Below are minimum direct gaps of 8 crystals of space group C2/m. They come from LDA calculations run in GPAW. Structure relaxation was done separately, with r2SCAN. The mean atomic mass comes directly from the formula, not from the calculations.

| crystal | minimum direct gap (eV) | mean atomic mass (u) |
|---|---|---|
| In4GeO8 | 1.285 | 51 |
| Mg3Zn2Cd3S8 | 0.806 | 50 |
| TiPt2SnS8 | 0.603 | 68 |
| Si3Sn2 | 0.302 | 64 |
| Al4GeO8 | 3.997 | 24 |
| Y2InCu3O6 | 1.904 | 48 |
| Ge3SnO8 | 1.228 | 39 |
| Ga4GeO8 | 2.251 | 37 |

Of all entries, Al4GeO8 has the largest minimum direct gap (3.997 eV). Si3Sn2 has the smallest (0.302 eV). Crystals with a larger minimum direct gap mostly have a lower mean atomic mass.

The tendency does not hold for In4GeO8 and Mg3Zn2Cd3S8. In4GeO8 has a larger minimum direct gap (1.285 eV vs. 0.806 eV). Its mean atomic mass is nonetheless higher (51 u vs. 50 u). The 5 crystals that contain oxygen have a mean minimum direct gap of 2.133 eV. The others average 0.570 eV.